Crystals of the CsCl type: elastic constant C12 and lattice parameter a

Here are 12 crystals of the CsCl type. The elastic constant C12 and lattice parameter a in each row come from LDA calculations run in SIESTA.

```
crystal  C12 (GPa)  a (Å)
LiPb            30   3.47
YZn             59   3.45
LiAu            75   3.02
NiSn           131   3.12
ZrRu           133   3.21
MnZn           159   2.89
CdPd           161   3.18
MnNi           181   2.83
ZnRh           187   2.95
ZnCo           191   2.79
CuPd           195   2.93
ZnIr           229   2.97
```

Crystals with a larger lattice parameter a mostly have a lower elastic constant C12. Compare ZnIr and MnNi. The lattice parameter a of ZnIr is larger, 2.97 Å against 2.83 Å, but its elastic constant C12 is higher: 229 GPa against 181 GPa. The elastic constant C12 does not change monotonically down the group: ZnCo 191 GPa, ZnRh 187 GPa, ZnIr 229 GPa.